The table lists 6 crystals of space group I4/mmm with their elastic constant C44, formation energy and elastic constant C13. All values come from PET-OMat-S+D3(BJ) calculations run in UPET.

<table>
<tr><th>crystal</th><th>C44 (GPa)</th><th>formation energy (eV/atom)</th><th>C13 (GPa)</th></tr>
<tr><td>Sc3In2N5</td><td>124.26</td><td>−1.1842</td><td>116.7</td></tr>
<tr><td>Cs5Sr2Bi3</td><td>7.06</td><td>−0.5169</td><td>8.2</td></tr>
<tr><td>Cs5Sr2Sb3</td><td>7.91</td><td>−0.5895</td><td>9.6</td></tr>
<tr><td>Y2Sc3N5</td><td>139.23</td><td>−1.9815</td><td>84.8</td></tr>
<tr><td>Sc4InN5</td><td>137.19</td><td>−1.6606</td><td>110.0</td></tr>
<tr><td>K5Sr2As3</td><td>11.86</td><td>−0.5971</td><td>11.0</td></tr>
</table>

In the table, Cs5Sr2Bi3 has the highest formation energy. That value is −0.5169 eV/atom. At the other end sits Y2Sc3N5, with −1.9815 eV/atom. Sort the crystals by formation energy. Then sort them by elastic constant C44. The second order is exactly the reverse of the first.